### Crystals of three elements and their elastic constant C11, density, minimum optical phonon frequency and elastic constant C13

In this section we compare 10 crystals of three elements. With rVV10 in the unnamed code, we calculate their elastic constant C11, density, minimum optical phonon frequency and elastic constant C13, which the table lists.

```
crystal           C11 (GPa)  density (g/cm³)  min. optical phonon at Γ (cm⁻¹)  C13 (GPa)
Ga3InTe4 (P3m1)        59.7              5.3                             18.8       12.8
SiSbTe3 (R-3)          61.2              5.3                             35.1       15.8
Zr2Te3Se (P-3m1)       73.0              5.9                             49.6       13.8
Ga3InSe4 (P3m1)        77.0              5.0                             19.5       13.7
Ga3InS4 (P3m1)         94.4              4.0                             23.2       13.1
In2Ge2S5 (P-3m1)       94.5              4.3                             32.5       23.4
Mo2Te3Se (P3m1)       123.7              7.2                             22.9       14.4
TiNbSe (P4/nmm)       195.4              6.3                             59.4       27.9
Ti2Se2C (I4/mmm)      217.3              4.5                            128.7       16.1
GePbC2 (P-6m2)        246.5              6.6                           −264.4        8.0
```

Of all the crystals here, TiNbSe shows the highest elastic constant C13, at 27.9 GPa, while GePbC2 shows the lowest elastic constant C13, at 8.0 GPa. Crystals with a higher minimum optical phonon frequency tend to have a higher elastic constant C13 as well. Compared with In2Ge2S5, Zr2Te3Se goes against the trend. It has a higher minimum optical phonon frequency, 49.6 cm⁻¹ instead of 32.5 cm⁻¹, and still its elastic constant C13 of 13.8 GPa is lower than the 23.4 GPa of In2Ge2S5. When the table gives a negative phonon frequency, we read it as an imaginary frequency. It indicates that the crystal is not stable in the structure we use here.